# Crystals with the rock-salt structure: product of resistivity and mean free path and elastic constant C11

For 9 crystals with the rock-salt structure, we compute the product of resistivity and mean free path and elastic constant C11 with PBEsol, using VASP, and collect the results in the table below. The column for mean atomic mass needs no calculation, since the formula alone determines it.

| crystal | resistivity × mean free path (×10⁻¹⁶ Ω m²) | C11 (GPa) | mean atomic mass (u) |
|---|---|---|---|
| LaSb | 86.7 | 143.6 | 130 |
| LuBi | 48.0 | 152.5 | 192 |
| MnS | 7.9 | 154.8 | 43 |
| YSb | 47.7 | 162.7 | 105 |
| ScS | 8.5 | 268.9 | 39 |
| TiGe | 31.9 | 277.6 | 60 |
| HfB | 6.9 | 426.1 | 95 |
| HfC | 27.3 | 548.0 | 95 |
| TaC | 7.0 | 768.6 | 96 |

The highest elastic constant C11 we find is that of TaC, 768.6 GPa, and the lowest elastic constant C11 is that of LaSb, 143.6 GPa. As a rule, the table shows a smaller product of resistivity and mean free path for crystals whose elastic constant C11 is higher. The trend breaks for TiGe and MnS. Although the elastic constant C11 of TiGe is higher (277.6 GPa, compared with 154.8 GPa for MnS), the product of resistivity and mean free path of TiGe is larger (31.9 ×10⁻¹⁶ Ω m², compared with 7.9 ×10⁻¹⁶ Ω m²). LuBi and MnS have nearly the same elastic constant C11 (152.5 GPa and 154.8 GPa), but their products of resistivity and mean free path differ clearly (48.0 ×10⁻¹⁶ Ω m² and 7.9 ×10⁻¹⁶ Ω m²).